Here we look at 15 crystals that contain zirconium. The table shows their mean nearest-neighbour distance and density. We calculated these values with PBEsol, using VASP. Note the mean atomic mass in the table. It depends only on the formula and is not a calculation result.

\begin{tabular}{lrrrr}
\hline
crystal & structure & mean nearest-neighbour distance (Å) & mean atomic mass (u) & density (g/cm³) \\
\hline
Zr3Ti5Si8 & Pm & 2.51 & 46 & 4.91 \\
Zr3Hf3O2 & P321 & 2.23 & 105 & 10.25 \\
LiMg14Zr & Amm2 & 3.08 & 27 & 2.06 \\
ZrTiSi4 & P2/c & 2.56 & 42 & 4.62 \\
LuYZr2Hf4 & Pmm2 & 3.12 & 145 & 10.38 \\
ZrHf2Sn3N8 & C2/m & 2.12 & 65 & 8.22 \\
Zr3CN2 & P2\_1/m & 2.28 & 52 & 7.15 \\
ZrHf4N5 & I4/mmm & 2.24 & 88 & 12.73 \\
MgZr2ZnO6 & Cm & 2.04 & 37 & 5.60 \\
ZrMo5N6 & C2/m & 2.15 & 55 & 8.93 \\
ZrSnPb2O6 & P4mm & 2.14 & 72 & 8.51 \\
ZrWC & Ima2 & 2.39 & 96 & 12.17 \\
BaZrS3 & P6\_3/mmc & 2.71 & 65 & 4.43 \\
ZrTi3NbN5 & I4mm & 2.11 & 40 & 6.51 \\
Zr3GeO8 & Pmm2 & 1.96 & 40 & 5.99 \\
\hline
\end{tabular}

Now compare the mean atomic mass with the density. Crystals with a higher mean atomic mass mostly have a higher density as well. This is a tendency, not a strict rule. Not every crystal follows this trend. Compare BaZrS3 with ZrTi3NbN5. BaZrS3 has the higher mean atomic mass of the two, 65 u against 40 u. Yet its density is lower, 4.43 g/cm³ against 6.51 g/cm³. The atoms of BaZrS3 are heavier than those of ZrTi3NbN5. Even so, BaZrS3 is the less dense crystal. The reason is the room its atoms take up. The volume per atom is 24.335 Å³ for BaZrS3 and 10.146 Å³ for ZrTi3NbN5. Density is mean atomic mass divided by volume per atom, so the larger volume decides it.